Crystals of two elements and their volume per atom, formation energy and Fermi velocity

The table holds 10 crystals of two elements. It lists their volume per atom, formation energy and Fermi velocity. VASP 6.6.1 was used to compute these with optB86b-vdW. Mean atomic mass is taken from the formula. It is not part of the computed results.

| crystal | structure | volume per atom (Å³) | formation energy (eV/atom) | mean atomic mass (u) | mean Fermi velocity (×10⁵ m/s) |
|---|---|---|---|---|---|
| TcO2 | fluorite | 9.430 | -1.368 | 43.00 | 1.7 |
| Ti2Ni | antifluorite | 16.250 | 0.051 | 51.48 | 1.9 |
| NiCu | P4/mmm | 11.060 | 0.044 | 61.12 | 2.9 |
| MnZn | CsCl type | 12.982 | 0.094 | 60.16 | 3.0 |
| ZrHf | P-3m1 | 22.362 | -0.004 | 134.86 | 3.3 |
| Hf2Cu | I4/mmm | 18.351 | -0.167 | 140.18 | 3.9 |
| YSn3 | Cu3Au type | 25.706 | -0.509 | 111.26 | 7.0 |
| InS | rock salt | 22.465 | -0.553 | 73.44 | 7.6 |
| ZnNi | P4/mmm | 11.796 | -0.264 | 62.04 | 7.8 |
| SiSn | NiAs type | 22.619 | 0.352 | 73.40 | 10.3 |

The mean atomic mass mostly grows with the volume per atom. A few crystals may break this pattern. Compare SiSn with Hf2Cu. The volume per atom is larger for SiSn, at 22.619 Å³ against 18.351 Å³. The mean atomic mass of SiSn, 73.40 u, is nevertheless lower than that of Hf2Cu, 140.18 u. Another exception follows from Ti2Ni and NiCu. For Ti2Ni, the volume per atom is 16.250 Å³. For NiCu, it is 11.060 Å³. So Ti2Ni has the larger volume per atom. The mean atomic mass of Ti2Ni, however, is lower: 51.48 u against 61.12 u. Of all crystals here, YSn3 has the largest volume per atom. Its value is 25.706 Å³. The smallest volume per atom is that of TcO2, at 9.430 Å³.